This section turns to 7 crystals that contain phosphorus, whose volume per atom and band gap were computed with vdW-DF as implemented in SIESTA and are listed in the table that follows. The mean atomic mass listed in the table is not a result of the calculations but follows directly from the chemical formula.

| crystal | structure | volume per atom (Å³) | band gap (eV) | mean atomic mass (u) |
|---|---|---|---|---|
| B2PN | P-6m2 | 13.8 | 0.652 | 16.65 |
| KPH2SO3 | Cm | 15.0 | 4.488 | 19.02 |
| Al2PN | P3m1 | 15.8 | 0.000 | 24.74 |
| Cu2P2O7 | C2/m | 11.8 | 0.338 | 27.37 |
| Al2AsP | Pmc2_1 | 23.0 | 1.843 | 39.96 |
| AlGaIn2P4 | Fmm2 | 24.8 | 1.034 | 56.28 |
| GaInP2 | P3m1 | 25.1 | 0.319 | 61.62 |

Within this set, GaInP2 has the largest volume per atom, at 25.1 Å³, whereas Cu2P2O7 has the smallest volume per atom, at 11.8 Å³. As a rough tendency, rather than a strict rule, the mean atomic mass is higher for those crystals whose volume per atom is larger. The comparison between KPH2SO3 and Cu2P2O7 does not fit this picture. The volume per atom of KPH2SO3 is 15.0 Å³, larger than the 11.8 Å³ of Cu2P2O7, but the mean atomic mass of KPH2SO3 is lower, at 19.02 u compared with 27.37 u.